Calculated surface energy and density of states near the Fermi level of films that contain germanium

The following 7 films that contain germanium were calculated with r2SCAN, using GPAW 26.7.0. For each crystal the table shows the surface energy and density of states near the Fermi level.

| crystal | crystal structure | film | surface energy (J/m²) | DOS within 0.2 eV of the Fermi level (states/eV per atom) |
|---|---|---|---|---|
| Li2CdGe(110) | Heusler | 4.5 Å | 0.48 | 0.280 |
| NaAlGe(100) | P4/nmm | 10.4 Å | 0.65 | 0.146 |
| Si3GeC2(100) | I-4m2 | 9.7 Å | 1.16 | 0.137 |
| HfGe2(001) | Cmcm | 3.8 Å | 1.28 | 0.596 |
| TiPtGe2(010) | Pmc2_1 | 12.9 Å | 1.41 | 0.568 |
| TiNbSi2Ge2(100) | C2 | 8.5 Å | 1.73 | 0.497 |
| TiSiGe(010) | Fdd2 | 6.5 Å | 1.85 | 0.940 |

The surface energy and the density of states near the Fermi level tend to go together in this table: a higher surface energy usually comes with a higher density of states near the Fermi level. The trend does not hold for Si3GeC2(100) and Li2CdGe(110). The surface energy is 1.16 J/m² for Si3GeC2(100) and 0.48 J/m² for Li2CdGe(110), while the density of states near the Fermi level is 0.137 states/eV per atom and 0.280 states/eV per atom respectively, so the density of states near the Fermi level of Si3GeC2(100) is lower. The mean surface energy is 1.66 J/m² for the 3 crystals that contain titanium and 0.89 J/m² for all others.